Values of band gaps for 6 crystals that contain molybdenum. They were calculated in VASP with LAK. Structures were relaxed with r2SCAN+D3(BJ) before these calculations. Mean atomic mass comes from the formula alone, not from the calculations.

```
crystal	structure	band gap (eV)	mean atomic mass (u)
W3MoTe6S2	Pm	0.00	123
ReMoTe2S2	Pmn2_1	0.00	100
TiMoTe2Se2	P3m1	0.00	93
Mo2TeSe2S	P2_1/m	1.01	85
Mo4Se7S	R3m	1.04	81
MoSeS	R3m	0.99	69
```

A higher mean atomic mass mostly goes with a smaller band gap in this table. An example that breaks the trend is Mo2TeSe2S, whose mean atomic mass of 85 u is higher than the 69 u of MoSeS, but whose band gap of 1.01 eV is larger than the 0.99 eV of MoSeS.